Results for crystals of three elements: effective hole mass and minimum direct gap

The following table holds results for 13 crystals of three elements, namely their effective hole mass and minimum direct gap. These were computed with PW91 in GPAW 26.7.0. The crystal structures used here were relaxed beforehand with PBE. The mean atomic mass in the table is not a result of the calculations. It follows directly from the chemical formula.

```
crystal            hole mass (mₑ)  mean atomic mass (u)  minimum direct gap (eV)
Sb4Te3S3 (C2/m)               0.3                  96.6                      0.3
ScTlS2 (P6_3/mmc)             0.3                  78.4                      1.6
Zn3HgS4 (P3m1)                0.4                  65.6                      0.8
HfSnS4 (Pc)                   0.6                  70.9                      0.7
RbAgSe (I4/mmm)               1.1                  90.8                      1.8
NbAlO4 (P2_1/c)               1.5                  30.6                      2.0
MgPb2Br6 (P-3m1)              1.7                 102.0                      2.9
ZnCO3 (R-3c)                  1.7                  25.1                      4.5
CdCO3 (R-3c)                  1.8                  34.5                      3.5
VGaO4 (Cmmm)                  2.0                  30.8                      0.3
SnSiO4 (C2)                   2.0                  35.1                      2.5
CaCO3 (R-3c)                  2.7                  20.0                      5.1
MgCO3 (R-3c)                  3.6                  16.9                      5.6
```

Across most of the table, the crystals with a larger minimum direct gap are also the ones with a larger effective hole mass. VGaO4 and RbAgSe are one counterexample. The minimum direct gap of RbAgSe (1.8 eV) is larger than that of VGaO4 (0.3 eV), but the effective hole mass of RbAgSe (1.1 mₑ) is smaller than that of VGaO4 (2.0 mₑ). Among the crystals, 4 contain carbon. Their mean minimum direct gap is 4.7 eV, compared with 1.4 eV for the remaining ones.